## The volume per atom, net spin moment per atom and formation energy of crystals that contain sodium

The table below gives the volume per atom, net spin moment per atom and formation energy of 14 crystals that contain sodium, calculated with PBE+U in VASP 6.6.1.

| crystal | structure | volume per atom (Å³) | net moment per atom (μB) | formation energy (eV/atom) |
|---|---|---|---|---|
| Na2MnCrO4 | C2/c | 10.81 | 0.000 | -2.11 |
| Na2FeAgO3 | P2_1/c | 15.11 | 0.000 | -1.41 |
| NaNi5F12 | Cmmm | 11.71 | 0.500 | -2.31 |
| NaMnGaF6 | P-31c | 12.82 | 0.556 | -2.98 |
| Na6Cr7O14 | R-3 | 11.08 | 0.741 | -2.24 |
| BaNa2Fe4F12 | Cm | 14.24 | 0.000 | -2.92 |
| Na4MnAuO5 | Cmcm | 13.63 | 0.364 | -1.56 |
| K3NaCr2F12 | P-4m2 | 15.76 | 0.222 | -2.93 |
| NaV2Cr3O8 | Cm | 11.42 | 0.214 | -2.35 |
| NaVGeO5 | C2/c | 12.10 | 0.000 | -2.21 |
| NaNbMnO4 | P4_322 | 13.17 | 0.000 | -2.58 |
| Na6Mn2O7 | Pc | 14.54 | 0.400 | -1.75 |
| Na13Ni2AgO9 | P3 | 14.50 | 0.160 | -1.33 |
| NaScVO4 | Pmc2_1 | 11.19 | 0.143 | -2.93 |

In this table the formation energy and the net spin moment per atom show no clear relation. With formation energies of -2.98 eV/atom and -2.93 eV/atom, NaMnGaF6 and NaScVO4 are hardly distinguishable by formation energy, yet the net spin moment per atom is 0.556 μB for the one and 0.143 μB for the other.